### Results for crystals of space group Pm-3m: formation energy, density and mean nearest-neighbour distance

Below: formation energy, density and mean nearest-neighbour distance for 8 crystals of space group Pm-3m, as calculated with PET-OMat-S in UPET. The mean atomic mass in the table was not calculated in these runs. It follows from the formula.

| crystal | mean atomic mass (u) | formation energy (eV/atom) | density (g/cm³) | mean nearest-neighbour distance (Å) |
|---|---|---|---|---|
| SrB6 | 21.78 | -0.441 | 3.43 | 1.90 |
| NbV3N4 | 37.72 | -0.975 | 6.59 | 2.12 |
| TiTa3C4 | 79.85 | -0.746 | 12.04 | 2.22 |
| AlFe3Si | 44.52 | 0.466 | 5.15 | 2.25 |
| Co3RuSi8 | 41.88 | -0.388 | 5.12 | 2.35 |
| Gd3AlC | 102.15 | -0.376 | 7.05 | 2.67 |
| HgPb3S4 | 118.80 | -0.380 | 7.61 | 2.96 |
| La3GaBr3 | 103.74 | -1.508 | 5.21 | 3.07 |

Comparing the formation energy with the mean atomic mass gave no clear pattern for this set. At the top of the range for formation energy stood AlFe3Si with 0.466 eV/atom, and at the bottom stood La3GaBr3 with -1.508 eV/atom.